Elastic constant C11 and shear modulus of elemental crystals

Here are elastic constant C11 and shear modulus for 9 elemental crystals. Every value was calculated with PET-OMat-S, using UPET.

```
crystal	C11 (GPa)	shear modulus (GPa)
Sc (hcp)	79	24.59
Ru (hcp)	537	176.94
Er (fcc)	52	18.58
Co (Fd-3m)	254	77.56
Tl (hcp)	30	2.49
V (bcc)	236	11.83
Co (hcp)	285	93.18
Ta (bcc)	226	34.41
As (R-3m)	107	30.16
```

In general, a higher elastic constant C11 comes with a higher shear modulus in this table. Against the tendency, V and Sc stand the other way round in shear modulus: V has the higher elastic constant C11 (236 GPa vs. 79 GPa), but a shear modulus of 11.83 GPa, which is lower than 24.59 GPa.